Crystals of space group P4/mmm and their computed density of states near the Fermi level, density and mean nearest-neighbour distance

I calculated the density of states near the Fermi level, density and mean nearest-neighbour distance of 11 crystals of space group P4/mmm with PBEsol, using GPAW 26.7.0, and put the results in the table below. The mean atomic mass column comes straight from the chemical formula, not from the calculations.

```
crystal     mean atomic mass (u)  DOS within 0.2 eV of the Fermi level (states/eV per atom)  density (g/cm³)  mean nearest-neighbour distance (Å)
Co7Cu                       59.5                                                      1.110              9.3                                2.455
Al2RhRu                     64.5                                                      0.415              8.1                                2.580
ZrZn2Ga                     72.9                                                      0.310              7.6                                2.800
MnFe6Ni                     56.1                                                      1.319              8.4                                2.429
Al2CuRh                     55.1                                                      0.297              7.0                                2.574
Zr2AgPt                    121.3                                                      1.006             10.7                                2.879
Mn2CdSi                     62.6                                                      0.562              7.8                                2.516
V2MnCo                      53.9                                                      0.845              7.7                                2.463
BiSb                       165.4                                                      0.533              8.8                                3.135
Ba2ZrSnSe6                  95.8                                                      0.400              5.5                                2.823
TaPt                       188.0                                                      0.565             19.6                                2.793
```

MnFe6Ni has the highest density of states near the Fermi level in the table at 1.319 states/eV per atom, and Al2CuRh has the lowest density of states near the Fermi level at 0.297 states/eV per atom. As a rough trend, the entries with a higher density of states near the Fermi level also have a higher density.

It doesn't hold for every pair. For MnFe6Ni I get a density of states near the Fermi level of 1.319 states/eV per atom and a density of 8.4 g/cm³, for TaPt a density of states near the Fermi level of 0.565 states/eV per atom and a density of 19.6 g/cm³, so MnFe6Ni has the higher density of states near the Fermi level but its density is lower. Taking only the 3 crystals that contain manganese, the average density of states near the Fermi level is 0.909 states/eV per atom. The remaining crystals average 0.580 states/eV per atom.